Listed below are 17 crystals of space group P3m1 together with their density of states near the Fermi level, volume per atom and formation energy. These values were obtained from PBEsol calculations in VASP.

| crystal | DOS within 0.2 eV of the Fermi level (states/eV per atom) | volume per atom (Å³) | formation energy (eV/atom) |
|---|---|---|---|
| AlIn3Sb3P | 0.048 | 30.8 | -0.0713 |
| HgSn2Te2Se | 0.426 | 28.0 | -0.2338 |
| GaCuSe2 | 0.177 | 21.8 | -0.3787 |
| Mn3Au2PtSb3 | 0.313 | 20.7 | -0.0370 |
| EuZn2AsP | 0.685 | 19.8 | -0.7169 |
| ZrSi3Ge3C | 0.082 | 19.6 | 0.0059 |
| PdPtSbP | 0.474 | 18.1 | -0.3138 |
| InAg2Au2 | 0.292 | 17.9 | 0.0092 |
| In4Ni3Au | 0.667 | 17.6 | 0.1232 |
| InNi2AgSb | 0.357 | 16.7 | -0.1461 |
| Cd3SnO4 | 0.155 | 16.5 | -1.0301 |
| AlGa3As2N2 | 0.126 | 16.3 | -0.2455 |
| NbWMo | 0.490 | 16.1 | -0.0801 |
| InNiAu | 0.507 | 15.8 | -0.0814 |
| InCuAgPd3 | 0.361 | 15.2 | -0.2787 |
| Ta2VWP4 | 0.319 | 14.6 | -0.8604 |
| B3SbAs2N2 | 0.157 | 12.7 | 0.1857 |

From these data, no systematic connection between density of states near the Fermi level and volume per atom can be identified. The 3 crystals that contain nickel have a mean density of states near the Fermi level of 0.510 states/eV per atom, compared with 0.293 states/eV per atom for the remaining crystals.